**Maximum atomic spin moment and density of states near the Fermi level, films with (0001) faces**

Calculated maximum atomic spin moment and density of states near the Fermi level of 11 films with (0001) faces. Method PBE, program GPAW.

| crystal | crystal structure | film | max. spin moment of an atom (μB) | DOS within 0.2 eV of the Fermi level (states/eV per atom) |
|---|---|---|---|---|
| GaRu3(0001) | P6_3/mmc | 6.5 Å | 0.317 | 1.223 |
| Fe2Ni(0001) | P-3m1 | 7.4 Å | 2.952 | 1.223 |
| FeCo2(0001) | P-3m1 | 18.5 Å | 2.488 | 1.191 |
| Fe2Co5(0001) | – | 14 Å, Fe at the surface | 2.463 | 1.168 |
| Co2Rh(0001) | – | 12 Å, Rh at the surface | 1.844 | 1.108 |
| Co5Ir2(0001) | – | 14 Å, Ir at the surface | 1.778 | 1.019 |
| CoCuAu(0001) | – | 13 Å, Au at the surface | 1.730 | 0.932 |
| Co(0001) | hcp | 12.1 Å | 1.732 | 0.903 |
| FeCoPd(0001) | – | 12 Å, Pd at the surface | 2.654 | 0.838 |
| Fe4Co(0001) | R-3m | 4.1 Å | 2.848 | 0.806 |
| Co2Cu(0001) | – | 12 Å, Cu at the surface | 1.710 | 0.732 |

In this table, maximum atomic spin moment does not follow density of states near the Fermi level in any clear way. Averaged over the 5 crystals that contain iron, maximum atomic spin moment is 2.681 μB. The remaining crystals average 1.518 μB.